Calculated formation energy and mean nearest-neighbour distance of crystals that contain tellurium

Calculations with UPET at the PET-OMat-S level furnish the formation energy and mean nearest-neighbour distance of the 10 crystals that contain tellurium collected in the following table. The column giving the mean atomic mass is derived from the formula, not from the calculations.

| crystal | formation energy (eV/atom) | mean atomic mass (u) | mean nearest-neighbour distance (Å) |
|---|---|---|---|
| Pb3Te2S (Cmmm) | -0.4076 | 151.48 | 3.114 |
| GeSn2Te3 (P-3m1) | -0.2189 | 115.47 | 3.113 |
| Sn4PbTe2S3 (R3m) | -0.3810 | 103.34 | 3.007 |
| CaY2Te3Se (Pm) | -1.5984 | 97.09 | 2.999 |
| Cd3Te2Se (P-6m2) | -0.2904 | 111.90 | 2.992 |
| Cd2HgTe3 (P3m1) | -0.3588 | 134.70 | 2.874 |
| Ge2SnTe2S (Cm) | -0.1949 | 91.87 | 2.710 |
| ZnSnTeSe (R3m) | -0.3381 | 97.67 | 2.689 |
| Ag6TeC (P-6m2) | 0.6697 | 98.35 | 2.486 |
| Zn2TeS (P3m1) | -0.5703 | 72.60 | 2.447 |

Of the crystals in the table, Pb3Te2S has the largest mean nearest-neighbour distance, at 3.114 Å, and Zn2TeS the smallest, at 2.447 Å. On the whole, crystals with a higher mean atomic mass also have a larger mean nearest-neighbour distance, though the tendency is not without exceptions. Compare Cd2HgTe3 with Sn4PbTe2S3: the mean atomic mass is higher for Cd2HgTe3 (134.70 u, against 103.34 u), whereas the mean nearest-neighbour distance is smaller (2.874 Å, against 3.007 Å).